# Computed elastic constant C13 and band gap of crystals of three elements

For each of 11 crystals of three elements, the elastic constant C13 and band gap were calculated with optPBE-vdW in VASP 6.6.1 and entered in the table below.

```
crystal   structure  C13 (GPa)  band gap (eV)
SrAgO2       P4/mmm       24.4           0.00
CdGeN2         R-3m       56.3           0.00
InAg2Au      P4/mmm       70.0           0.00
InAgO2         R-3m       72.1           0.27
InCuO2         R-3m       90.0           0.28
Sc2TeSe2        R3m       10.0           0.50
SiSbTe3         R-3        9.4           0.51
SnPb3O6          R3       37.9           1.55
ZnBeTe2        P3m1       22.1           1.73
NaAlTe2       I-42d       20.9           2.14
CuScO2         R-3m       93.3           2.34
```

- Between band gap and elastic constant C13 the table reveals no consistent trend.
- The 4 crystals that contain tellurium have a mean elastic constant C13 of 15.6 GPa, the remainder one of 63.4 GPa.
- CuScO2 shows the highest elastic constant C13 in the table (93.3 GPa), SiSbTe3 the lowest (9.4 GPa).